The table lists the Fermi velocity and density of 15 crystals that contain platinum, calculated with r2SCAN in VASP 6.6.1. The column for mean atomic mass comes from the formula, not from the calculations.

| crystal | mean Fermi velocity (×10⁵ m/s) | density (g/cm³) | mean atomic mass (u) |
|---|---|---|---|
| FeNiPt2 (P3m1) | 3.63 | 15.37 | 126.2 |
| Li2GaPt (F-43m) | 9.11 | 8.52 | 69.7 |
| AlInPt (half-Heusler) | 11.33 | 9.49 | 112.3 |
| TiZn2Pt (Heusler) | 2.19 | 10.82 | 93.4 |
| Pt2SiGe (P4/mmm) | 6.91 | 13.07 | 122.7 |
| MnPtP (half-Heusler) | 5.75 | 9.37 | 93.7 |
| PtW3 (Cu3Au type) | 6.62 | 20.05 | 186.7 |
| CuPt2W (P4/mmm) | 6.13 | 18.37 | 159.4 |
| FeCoPt2 (Heusler) | 4.24 | 14.99 | 126.2 |
| TiPt (P2_1/m) | 3.54 | 13.01 | 121.5 |
| HfTaZnPt (P4mm) | 4.12 | 15.09 | 155.0 |
| MnPtSn (half-Heusler) | 6.77 | 10.23 | 122.9 |
| PdPt2 (P-3m1) | 3.57 | 18.11 | 165.5 |
| VPt (CsCl type) | 3.16 | 13.50 | 123.0 |
| ScInPt2 (Heusler) | 8.01 | 12.96 | 137.5 |

- PtW3 has the highest density in the table, 20.05 g/cm³, and Li2GaPt has the lowest density, 8.52 g/cm³.
- There is a tendency for the mean atomic mass to be higher when the density is higher.
- VPt and ScInPt2 go against this tendency. VPt has the higher density (13.50 g/cm³ against 12.96 g/cm³), yet its mean atomic mass is lower: 123.0 u against 137.5 u.
- Density is mean atomic mass over volume per atom. The atoms of ScInPt2 are heavier than those of VPt, but the volume per atom of 17.61 Å³ against 15.14 Å³ is larger by more, so ScInPt2 is less dense.